Here are 6 crystals of space group P3m1 that contain sulfur. For each one the table gives the lattice parameter a, bulk modulus and maximum zone-centre phonon frequency without LO shift. These are calculated values, from PBE runs in the unnamed plane-wave code.

<table>
<tr><th>crystal</th><th>a (Å)</th><th>bulk modulus (GPa)</th><th>max. phonon at Γ, no LO shift (cm⁻¹)</th></tr>
<tr><td>Zn6TeSe4S</td><td>4.07</td><td>54.9</td><td>300</td></tr>
<tr><td>Mg2Cd4TeS5</td><td>4.23</td><td>49.2</td><td>373</td></tr>
<tr><td>Hg3SeS2</td><td>4.30</td><td>47.1</td><td>259</td></tr>
<tr><td>Cd6TeSe4S</td><td>4.40</td><td>43.3</td><td>259</td></tr>
<tr><td>Hg6TeSe4S</td><td>4.44</td><td>41.2</td><td>229</td></tr>
<tr><td>CdHgTeS</td><td>4.46</td><td>39.6</td><td>239</td></tr>
</table>

Mg2Cd4TeS5 has the highest maximum zone-centre phonon frequency without LO shift in the table, at 373 cm⁻¹. Hg6TeSe4S has the lowest maximum zone-centre phonon frequency without LO shift, at 229 cm⁻¹. Crystals with a higher maximum zone-centre phonon frequency without LO shift tend to have a smaller lattice parameter a. The rule is not strict. Mg2Cd4TeS5 and Zn6TeSe4S break the pattern. With 373 cm⁻¹ against 300 cm⁻¹, Mg2Cd4TeS5 has the higher maximum zone-centre phonon frequency without LO shift. Its lattice parameter a of 4.23 Å is larger than the 4.07 Å of Zn6TeSe4S. Down one group of the periodic table the maximum zone-centre phonon frequency without LO shift falls step by step: Zn6TeSe4S 300 cm⁻¹, Cd6TeSe4S 259 cm⁻¹, Hg6TeSe4S 229 cm⁻¹.